### Table of maximum atomic spin moment and change in volume per atom for point defects in crystals that contain germanium

I calculated the maximum atomic spin moment and change in volume per atom of 11 point defects in crystals that contain germanium with PBE, using VASP 6.6.1, and the values are collected in the table below.

```
crystal      crystal structure                      defect  max. spin moment of an atom (μB)  change in volume (%)
RbKAl2Ge2O8                 P3                     12.5% H                              0.28                 6.263
Hf2GeO6                   C222                     16.7% N                              0.53                 2.532
Si2GeO6                     C2                    12.5% Al                              0.17                 2.076
Ga4GeO8                   C2/m  Zn-doped, cell of 26 atoms                              0.16                 1.299
Al2Ga2GeO8                C2/m   N-doped, cell of 26 atoms                              0.55                 0.937
Si3GeO8                     C2                     6.25% N                              0.56                 0.935
Ge2SnN4                     Cc                    12.5% Fe                              3.15                 0.555
MgZnGeO4                  C2/m                     12.5% N                              0.40                 0.501
Si5Ge3Sn2                  R3m                    6.67% Mn                              3.34                 0.096
LaCrGe3               P6_3/mmc                      25% Mn                              1.51                −0.708
Ru4Si3Ge                    R3                      25% Mn                              1.17                −2.854
```

As far as I can see, maximum atomic spin moment tends to drop as change in volume per atom rises in this set. One case that goes against this is RbKAl2Ge2O8 with 12.5% H and Zn-doped Ga4GeO8: RbKAl2Ge2O8 with 12.5% H has the larger change in volume per atom of the two (6.263 % against 1.299 %), yet its maximum atomic spin moment of 0.28 μB is larger than the 0.16 μB of Zn-doped Ga4GeO8. Of all the crystals here, Si5Ge3Sn2 with 6.67% Mn has the largest maximum atomic spin moment, 3.34 μB, and Zn-doped Ga4GeO8 the smallest maximum atomic spin moment, 0.16 μB.